## Crystals of space group Cmm2: calculated effective hole mass, effective electron mass and minimum direct gap

For 7 crystals of space group Cmm2 we collect here the effective hole mass, effective electron mass and minimum direct gap, obtained from calculations with PBEsol in SIESTA. Before these calculations, all structures were relaxed with r2SCAN. It should be kept in mind that the mean atomic mass follows from the formula alone and is not a computed result.

```
crystal      hole mass (mₑ)  electron mass (mₑ)  minimum direct gap (eV)  mean atomic mass (u)
Mg2BiSb3O12           1.572                 0.2                     0.38                  45.3
Mg2Sb3AsO12           1.801                 0.2                     0.91                  37.8
Mg2TaSb3O12           1.609                 0.4                     1.77                  43.7
Ba3ZrTi2O9            1.197                 0.6                     2.34                  49.5
ZrHf2SiO8             2.095                 0.8                     2.46                  50.4
Hf2SiGeO8             2.041                 0.6                     2.64                  48.8
Hf2SiSnO8             1.938                 0.5                     2.78                  52.6
```

Averaged over the 3 crystals that contain antimony, the effective electron mass is 0.3 mₑ, compared with 0.6 mₑ for the remaining ones. The effective electron mass and the mean atomic mass broadly go together: where the effective electron mass is larger, the mean atomic mass is usually higher as well. A counterexample is provided by Ba3ZrTi2O9 and Hf2SiSnO8. With an effective electron mass of 0.6 mₑ, Ba3ZrTi2O9 lies above Hf2SiSnO8 at 0.5 mₑ, but its mean atomic mass, at 49.5 u, is lower than the 52.6 u found for Hf2SiSnO8. It should be kept in mind that some of these crystals exist only on paper. The calculations do not show whether each of them can actually be made.